**Density of states near the Fermi level and volume per atom of crystals of space group P6_3/mmc that contain selenium**

Using VASP 6.6.1 and rev-vdW-DF2, the density of states near the Fermi level and volume per atom were calculated for 6 crystals of space group P6_3/mmc that contain selenium. The results are tabulated below. The mean atomic mass is not a calculated result but follows directly from the chemical formula.

```
crystal  mean atomic mass (u)  DOS within 0.2 eV of the Fermi level (states/eV per atom)  volume per atom (Å³)
SiSe2                    62.0                                                      0.437                  20.4
PdSe2                    88.1                                                      0.557                  20.6
Se2C                     56.7                                                      0.622                  16.2
RuSe2                    86.3                                                      1.004                  20.2
TiSe2                    68.6                                                      0.408                  22.0
GeSe2                    76.9                                                      0.516                  22.0
```

There is a general tendency for the volume per atom to decrease as the density of states near the Fermi level increases, with some departures from it. One departure concerns PdSe2 and SiSe2. The density of states near the Fermi level is 0.557 states/eV per atom for PdSe2 and 0.437 states/eV per atom for SiSe2, while the volume per atom is 20.6 Å³ and 20.4 Å³ respectively, so the volume per atom of PdSe2 is larger despite the higher density of states near the Fermi level.